### Computed maximum zone-centre phonon frequency without LO shift, effective electron mass and Debye temperature of crystals of space group I-4 that contain sulfur

The table summarizes the maximum zone-centre phonon frequency without LO shift, effective electron mass and Debye temperature computed for 10 crystals of space group I-4 that contain sulfur, using the PBEsol method as implemented in the unnamed plane-wave code.

| crystal | max. phonon at Γ, no LO shift (cm⁻¹) | electron mass (mₑ) | elastic Debye temperature (K) |
|---|---|---|---|
| ZnCuAgGeS4 | 362 | 0.1 | 301.9 |
| InAg2BS4 | 606 | 0.2 | 249.3 |
| ZnCuAgSiS4 | 490 | 0.2 | 321.9 |
| GaAg2BS4 | 613 | 0.2 | 279.8 |
| BeAg2GeS4 | 526 | 0.2 | 285.8 |
| Al2CuAgS4 | 446 | 0.2 | 338.6 |
| AlAg2BS4 | 615 | 0.2 | 298.9 |
| Na2AlGaS4 | 447 | 0.3 | 253.4 |
| Li2GaInS4 | 391 | 0.3 | 290.2 |
| ScNbS4 | 419 | 1.5 | 153.6 |

No clear relation between effective electron mass and maximum zone-centre phonon frequency without LO shift is apparent in this set. Among the crystals listed, AlAg2BS4 exhibits the highest maximum zone-centre phonon frequency without LO shift, at 615 cm⁻¹, while ZnCuAgGeS4 exhibits the lowest, at 362 cm⁻¹.